# Table: volume per atom and density for crystals of space group R-3m

The table lists volume per atom and density for 16 crystals of space group R-3m, calculated with PBEsol in VASP.

```
crystal	volume per atom (Å³)	density (g/cm³)
Li4Fe3CoO8	8.520	4.656
InSbS2	23.637	5.281
TiMoSi2	15.519	5.350
NbVSi2	15.240	5.448
Al3InN4	9.348	5.591
InFe2O4	11.828	5.826
Co3Ir2Si10	13.564	6.873
LuSF	17.984	6.957
Cu5Ge2	13.342	8.232
ZrRuN2	10.353	8.834
Cu	11.354	9.294
Hg2SeS	21.639	9.827
Pd2PtSn4	20.861	10.039
HfSn	21.596	11.426
IrMo	14.616	16.370
ReW4	15.498	19.748
```

The table shows no consistent connection between volume per atom and density. Density is mean atomic mass over volume per atom. The factor 1.6605 converts u per Å³ into g/cm³. The crystals TiMoSi2 and ReW4 have nearly the same volume per atom, 15.519 Å³ and 15.498 Å³, but clearly different densities, 5.350 g/cm³ and 19.748 g/cm³.